**Crystals that contain iron: maximum atomic spin moment and density of states near the Fermi level**

The table below gives the calculated maximum atomic spin moment and density of states near the Fermi level of 8 crystals that contain iron, obtained with TPSS in VASP 6.6.1. The crystal structures had been relaxed beforehand with LDA.

```
crystal    structure  max. spin moment of an atom (μB)  DOS within 0.2 eV of the Fermi level (states/eV per atom)
SrZrFe2O6     P4/mmm                             0.981                                                      0.501
TiFeIrRe        P4mm                             1.617                                                      0.662
FeHSe2          Pnnm                             0.689                                                      0.290
FeHS2           Pnnm                             0.652                                                      0.284
CrFePd6         I4mm                             3.203                                                      0.888
TiFeNiRe        P4mm                             1.640                                                      1.114
FeHO2         Pmn2_1                             0.912                                                      0.255
Fe3Co           Cmmm                             2.342                                                      0.864
```

On the whole, the maximum atomic spin moment is larger where the density of states near the Fermi level is higher. Compare FeHSe2 and FeHO2: 0.290 states/eV per atom against 0.255 states/eV per atom for the density of states near the Fermi level, but 0.689 μB against 0.912 μB for the maximum atomic spin moment, so the maximum atomic spin moment of FeHSe2 is smaller despite its higher density of states near the Fermi level. Of these crystals, CrFePd6 has the largest maximum atomic spin moment, at 3.203 μB, whilst FeHS2 has the smallest maximum atomic spin moment, at 0.652 μB.